### Oxygen interstitials: density of states near the Fermi level, maximum shift of a host atom and defect formation energy

Below are the density of states near the Fermi level, maximum shift of a host atom and defect formation energy of 9 oxygen interstitials. None of these values is measured: each was calculated with PBE, using Quantum ESPRESSO.

| crystal | crystal structure | defect | DOS within 0.4 eV of the Fermi level (states/eV per atom) | max. shift of a host atom (Å) | defect formation energy (eV) |
|---|---|---|---|---|---|
| Ru | hcp | O interstitial, cell of 37 atoms | 0.85 | 0.15 | 2.09 |
| NbN | WC type | O interstitial, cell of 37 atoms | 0.11 | 0.15 | 0.51 |
| Ni | fcc | O interstitial, cell of 28 atoms | 1.51 | 0.13 | 0.85 |
| YB2 | P6/mmm | O interstitial, cell of 25 atoms | 0.29 | 0.44 | -2.00 |
| ZrTiN2 | R-3m | O interstitial, cell of 29 atoms | 0.35 | 0.30 | 0.64 |
| ZrN | rock salt | O interstitial, cell of 33 atoms | 0.33 | 0.29 | -0.13 |
| Ru3PbO8 | Cmmm | O interstitial, cell of 25 atoms | 0.63 | 0.75 | 1.59 |
| Rh | fcc | O interstitial, cell of 28 atoms | 1.41 | 0.23 | 1.80 |
| RhRu | R-3m | O interstitial, cell of 33 atoms | 1.16 | 0.19 | 1.56 |

The O interstitial in Ni has the highest density of states near the Fermi level in the table, at 1.51 states/eV per atom, whereas the lowest density of states near the Fermi level belongs to the O interstitial in NbN, at 0.11 states/eV per atom. If the crystals are compared in pairs, the one with the higher defect formation energy usually also has the higher density of states near the Fermi level. The trend does not hold everywhere. Compare the O interstitial in Ru and the O interstitial in Ni, with a defect formation energy of 2.09 eV and 0.85 eV respectively. Although the O interstitial in Ru has the higher defect formation energy, its density of states near the Fermi level of 0.85 states/eV per atom is lower than the 1.51 states/eV per atom found for the O interstitial in Ni. For the 3 crystals that contain nitrogen, the mean density of states near the Fermi level comes to 0.26 states/eV per atom. For all other crystals it is 0.97 states/eV per atom.